Listed below are 15 titanium-doped crystals with their distance to the site's neighbours and change in volume per atom, all calculated with PET-OMat-S+D3(BJ) using UPET.

```
crystal      crystal structure                      defect  mean distance to neighbours (Å)  change in volume (%)
HfSnS4                   P-3m1  Ti-doped, cell of 24 atoms                             2.46                  -1.8
Sb2Se3                    Pnma  Ti-doped, cell of 40 atoms                             2.55                  -0.3
ZrWN2                      P-6  Ti-doped, cell of 36 atoms                             2.02                  -0.9
Na3VO4                   I-42m  Ti-doped, cell of 32 atoms                             1.83                   0.9
TaAlO4                    Cmmm  Ti-doped, cell of 24 atoms                             1.97                  -1.2
ScAl3O6                     R3  Ti-doped, cell of 40 atoms                             2.04                  -0.8
Zr2HfSe6                 P-31m  Ti-doped, cell of 27 atoms                             2.59                  -1.5
ZrHf2SnS8                 P2/m  Ti-doped, cell of 24 atoms                             2.46                  -2.0
BiSb3Te6                    Cm  Ti-doped, cell of 30 atoms                             2.84                  -1.7
Mn4Al11                    P-1  Ti-doped, cell of 30 atoms                             2.67                   2.1
ZrHf2Se6                 P-3m1  Ti-doped, cell of 36 atoms                             2.59                  -1.1
CaF2                  fluorite  Ti-doped, cell of 48 atoms                             2.27                  -1.2
YAl2N3                   P-3m1  Ti-doped, cell of 24 atoms                             2.12                   0.7
Al3Tl3TeSe5                 Cm  Ti-doped, cell of 36 atoms                             2.57                  -0.9
ZrO2                  P4_2/nmc  Ti-doped, cell of 24 atoms                             1.88                  -2.0
```

The change in volume per atom and the distance to the site's neighbours appear unrelated across these crystals. Averaged over the 5 crystals that contain aluminium, the change in volume per atom is 0.0 %. The remaining crystals average -1.2 %.